**Crystals of space group P4/mmm that contain sulfur and their computed formation energy and density**

For 16 crystals of space group P4/mmm that contain sulfur I ran r2SCAN calculations in VASP 6.6.1. The table shows the resulting formation energy and density. The mean atomic mass isn't a calculated result. It follows directly from the formula.

```
crystal     formation energy (eV/atom)  density (g/cm³)  mean atomic mass (u)
Hg4Te2SeS                       -0.018             9.49                   146
Hg2TeS                           0.014             9.33                   140
Pb4Se3S                         -0.672             7.91                   137
GePb3S4                         -0.514             6.83                   103
Sn3PbSe2S2                      -0.440             6.15                    98
Sn4Se3S                         -0.399             5.83                    93
ScBi2S4I                        -0.758             4.44                    90
CdSn2PbS4                       -0.508             5.92                    86
In2SeS                          -0.532             5.91                    85
MgZn3Sb2S                       -0.006             4.91                    71
RbCu4S3                         -0.539             5.04                    54
MgZnSeS                         -1.069             4.56                    50
LiSbS2                          -0.724             4.04                    48
ScP2S4I                         -0.501             3.08                    45
Na4OsSN2                        -0.475             4.39                    43
Mg2SeS                          -1.550             3.49                    40
```

Crystals with a higher mean atomic mass mostly have a higher density as well, though not in every case. One case that doesn't fit is ScBi2S4I compared with RbCu4S3. The mean atomic mass of ScBi2S4I is 90 u and that of RbCu4S3 is 54 u, but the density of ScBi2S4I (4.44 g/cm³) is lower than the 5.04 g/cm³ of RbCu4S3.

I would explain the lower density of ScBi2S4I by the space its atoms need. The volume per atom is 33.6 Å³, compared with 18.0 Å³ in RbCu4S3, which outweighs the heavier atoms. I get a mean density of 4.32 g/cm³ for the 3 crystals that contain magnesium and 6.03 g/cm³ for all others.